The work function and density of states near the Fermi level of films that contain platinum

For 8 films that contain platinum, the work function and density of states near the Fermi level were calculated with LDA, using Quantum ESPRESSO 7.5. The table collects the results. Before these calculations, all structures were relaxed with a different method, PBEsol.

| crystal | crystal structure | film | work function (eV) | DOS within 0.2 eV of the Fermi level (states/eV per atom) |
|---|---|---|---|---|
| Sr2CdPt2(100) | Immm | 6.8 Å | 3.43 | 0.37 |
| In2Pt(111) | – | 15 Å, In at the surface | 4.37 | 0.40 |
| PtGe(001) | Pnma | 6.1 Å | 4.87 | 0.44 |
| CoPtSiGe(100) | P2_1 | 8.9 Å | 4.87 | 0.30 |
| PtSi(001) | Pnma | 14.8 Å | 4.95 | 0.36 |
| NbPt2(110) | Immm | 9.1 Å | 5.12 | 0.63 |
| Ni5Pt2W3(110) | – | 9 Å, Pt at the surface | 5.35 | 0.99 |
| Pt2TeSe(10-10) | – | 7 Å, Se at the surface | 5.45 | 0.64 |

Of all entries, Ni5Pt2W3(110) shows the highest density of states near the Fermi level and CoPtSiGe(100) the lowest density of states near the Fermi level. There is a tendency for the work function to be larger in crystals whose density of states near the Fermi level is higher. Sr2CdPt2(100) and CoPtSiGe(100) go against the tendency. With 0.37 states/eV per atom against 0.30 states/eV per atom, the density of states near the Fermi level of Sr2CdPt2(100) is higher, while its work function, 3.43 eV, is smaller than that of CoPtSiGe(100), 4.87 eV.